I used the unnamed code with r2SCAN to calculate the band gaps for 14 crystals that contain sodium. The table gives the values I obtained. The crystal structures used here had already been relaxed with PBEsol. The mean atomic mass in the table is not a result of my calculations. It follows directly from the formula of each crystal.

```json
[
  {"crystal": "NaCoO2", "structure": "R-3m", "mean atomic mass (u)": 28, "band gap (eV)": 1.744},
  {"crystal": "Na6WSiO8", "structure": "P2", "mean atomic mass (u)": 30, "band gap (eV)": 3.433},
  {"crystal": "Na2GeO2", "structure": "P2_12_12_1", "mean atomic mass (u)": 30, "band gap (eV)": 3.080},
  {"crystal": "Na2MnCl4", "structure": "Pbam", "mean atomic mass (u)": 35, "band gap (eV)": 3.103},
  {"crystal": "Na2SnO2", "structure": "P2_12_12_1", "mean atomic mass (u)": 39, "band gap (eV)": 2.684},
  {"crystal": "Na2LiCuSe2", "structure": "P-6m2", "mean atomic mass (u)": 46, "band gap (eV)": 0.789},
  {"crystal": "NaInO", "structure": "P4/mmm", "mean atomic mass (u)": 51, "band gap (eV)": 0.000},
  {"crystal": "NaLiCu2Se2", "structure": "Immm", "mean atomic mass (u)": 52, "band gap (eV)": 1.082},
  {"crystal": "NaAg2", "structure": "cubic Laves", "mean atomic mass (u)": 80, "band gap (eV)": 0.000},
  {"crystal": "NaYCu5Ir5", "structure": "Cmm2", "mean atomic mass (u)": 116, "band gap (eV)": 0.000},
  {"crystal": "Na4AuPd3Pb4", "structure": "C222", "mean atomic mass (u)": 120, "band gap (eV)": 0.000},
  {"crystal": "NaTlSn2I6", "structure": "P4/mmm", "mean atomic mass (u)": 123, "band gap (eV)": 0.253},
  {"crystal": "NaYAg5Ir5", "structure": "Cmm2", "mean atomic mass (u)": 134, "band gap (eV)": 0.000},
  {"crystal": "NaYAu5Ir5", "structure": "Cmm2", "mean atomic mass (u)": 171, "band gap (eV)": 0.000}
]
```

The mean band gap is 2.188 eV among the 5 crystals that contain oxygen and 0.581 eV among those that do not. When I compared the mean atomic mass with the band gap, a higher mean atomic mass was most of the time linked to a smaller band gap. For NaTlSn2I6 and NaInO, the relation is reversed. The mean atomic mass of NaTlSn2I6 is higher (123 u against 51 u), but its band gap is larger (0.253 eV against 0.000 eV).